### Results for crystals that contain mercury: volume per atom and density

Using the unnamed code with PBE, I calculated the volume per atom and density of 11 crystals that contain mercury, as listed below. I took the mean atomic mass directly from the formula, as it did not come out of the calculations.

```
crystal,volume per atom (Å³),density (g/cm³),mean atomic mass (u)
LiHgS (P4/mmm),22.6,5.86,80
HgH (NiAs type),14.7,11.39,101
ZnHg (WC type),21.1,10.49,133
CdHg2O3 (C2),16.9,9.22,94
Rb2Hg (antifluorite),59.7,3.45,124
HgS2 (I4/mmm),23.7,6.19,88
HgPtSeF3 (P1),20.8,7.09,89
Hg2Te3 (P-3m1),29.7,8.78,157
Cd3HgTe4 (P-43m),36.4,5.97,131
HgH2 (Pn-3m),13.6,8.24,68
Hg2Pb (Pn-3m),50.0,6.73,203
```

The lowest density belonged to Rb2Hg (3.45 g/cm³) and the highest density to HgH (11.39 g/cm³). There was a general tendency for a larger volume per atom to go with a lower density. ZnHg and HgH2 did not fit this. The volume per atom of ZnHg was larger (21.1 Å³ against 13.6 Å³), but its density was higher, 10.49 g/cm³ against 8.24 g/cm³. ZnHg came out denser than HgH2 even though it had the larger volume per atom. This was because its atoms were heavier on average, 133 u against 68 u, and density is the mean atomic mass divided by the volume per atom. Hg2Pb and LiHgS broke the trend as well: Hg2Pb had the larger volume per atom (50.0 Å³ against 22.6 Å³), yet its density was higher than that of LiHgS (6.73 g/cm³ against 5.86 g/cm³). The higher density of Hg2Pb despite its larger volume per atom came down to atomic mass. Its atoms averaged 203 u, while those of LiHgS averaged 80 u, and density is mean atomic mass divided by volume per atom. Similar volume per atom did not mean similar density here: ZnHg and HgPtSeF3 had 21.1 Å³ and 20.8 Å³, but 10.49 g/cm³ and 7.09 g/cm³.